# Films that contain chlorine: band gap, electron affinity and ionisation energy

This table holds calculated band gap, electron affinity and ionisation energy for 14 films that contain chlorine. The method was PBE, and the program was GPAW 26.7.0. Relaxation of the structures was done earlier, with PBEsol.

```json
[
  {"crystal": "KCl(001)", "crystal structure": "rock salt", "film": "15.6 Å", "band gap (eV)": 5.0, "electron affinity (eV)": 1.183, "ionisation energy (eV)": 6.16},
  {"crystal": "NaLiCl2(11-20)", "crystal structure": "R-3m", "film": "11.3 Å", "band gap (eV)": 4.8, "electron affinity (eV)": 1.682, "ionisation energy (eV)": 6.45},
  {"crystal": "RbBa2PCl2(11-20)", "crystal structure": "P-6m2", "film": "8.9 Å", "band gap (eV)": 0.9, "electron affinity (eV)": 1.836, "ionisation energy (eV)": 2.72},
  {"crystal": "SrCl2(010)", "crystal structure": "Pnnm", "film": "10.0 Å", "band gap (eV)": 5.1, "electron affinity (eV)": 2.402, "ionisation energy (eV)": 7.51},
  {"crystal": "Cs2HfCl6(111)", "crystal structure": "Fm-3m", "film": "11.9 Å", "band gap (eV)": 4.3, "electron affinity (eV)": 2.527, "ionisation energy (eV)": 6.83},
  {"crystal": "Na3YCl6(11-20)", "crystal structure": "R-3", "film": "14.1 Å", "band gap (eV)": 4.4, "electron affinity (eV)": 2.538, "ionisation energy (eV)": 6.99},
  {"crystal": "Li2AgCl3(010)", "crystal structure": "Immm", "film": "5.2 Å", "band gap (eV)": 3.1, "electron affinity (eV)": 2.642, "ionisation energy (eV)": 5.78},
  {"crystal": "Ca2SbCl(11-20)", "crystal structure": "P3m1", "film": "4.6 Å", "band gap (eV)": 1.5, "electron affinity (eV)": 2.674, "ionisation energy (eV)": 4.14},
  {"crystal": "LiAg2BrCl2(11-20)", "crystal structure": "P3m1", "film": "3.8 Å", "band gap (eV)": 2.7, "electron affinity (eV)": 3.452, "ionisation energy (eV)": 6.13},
  {"crystal": "NaAgCl2(110)", "crystal structure": "P4/mmm", "film": "11.0 Å", "band gap (eV)": 1.5, "electron affinity (eV)": 3.540, "ionisation energy (eV)": 5.03},
  {"crystal": "CuCl(110)", "crystal structure": "zinc blende", "film": "9.4 Å", "band gap (eV)": 1.1, "electron affinity (eV)": 3.567, "ionisation energy (eV)": 4.63},
  {"crystal": "Zn2NCl(100)", "crystal structure": "Pna2_1", "film": "9.1 Å", "band gap (eV)": 1.9, "electron affinity (eV)": 3.841, "ionisation energy (eV)": 5.69},
  {"crystal": "AgCl(001)", "crystal structure": "rock salt", "film": "10.9 Å", "band gap (eV)": 1.1, "electron affinity (eV)": 4.333, "ionisation energy (eV)": 5.41},
  {"crystal": "Cd2AsCl(11-20)", "crystal structure": "P3m1", "film": "8.9 Å", "band gap (eV)": 0.7, "electron affinity (eV)": 4.407, "ionisation energy (eV)": 5.14}
]
```

Ionisation energy ranges from 2.72 eV for RbBa2PCl2(11-20) to 7.51 eV for SrCl2(010). Band gap and ionisation energy tend to rise together in this table.

An exception is Ca2SbCl(11-20). Its band gap, 1.5 eV, is larger than that of Cd2AsCl(11-20), 0.7 eV, but its ionisation energy, 4.14 eV, is lower than the 5.14 eV of Cd2AsCl(11-20). Ionisation energy values of 6.16 eV for KCl(001) and 6.83 eV for Cs2HfCl6(111) give another exception: the ionisation energy of KCl(001) is lower, although its band gap is larger (5.0 eV against 4.3 eV).